# Calculated electron affinity, ionisation energy and minimum direct gap of films that contain calcium

Calculations with PBEsol in VASP supplied the electron affinity, ionisation energy and minimum direct gap shown below for 7 films that contain calcium. The crystal structures had previously been relaxed with PBE.

```
crystal           crystal structure    film  electron affinity (eV)  ionisation energy (eV)  minimum direct gap (eV)
CaHF(110)              half-Heusler  11.6 Å                    0.89                    4.87                    4.303
SrCaH4(100)                  Pmn2_1   9.3 Å                    1.28                    4.33                    3.236
CaMgF4(010)                    Cmmm   7.1 Å                    2.58                    8.55                    5.993
CaCuP(11-20)               P6_3/mmc   8.1 Å                    3.00                    3.73                    0.724
CaTiTeO2(11-20)                P3m1   7.3 Å                    3.38                    4.19                    0.978
CaAl2SiPb(11-20)               P3m1   8.7 Å                    3.54                    3.73                    0.383
CaMoO4(001)                  I4_1/a   8.7 Å                    4.24                    7.54                    3.298
```

The minimum direct gap is largest for CaMgF4(010) and smallest for CaAl2SiPb(11-20), the two values being 5.993 eV and 0.383 eV. On the whole, the minimum direct gap is larger where the ionisation energy is higher. The tendency does not hold for CaMoO4(001) and CaHF(110). With an ionisation energy of 7.54 eV, CaMoO4(001) exceeds CaHF(110) (4.87 eV), while its minimum direct gap of 3.298 eV is smaller than the 4.303 eV of CaHF(110).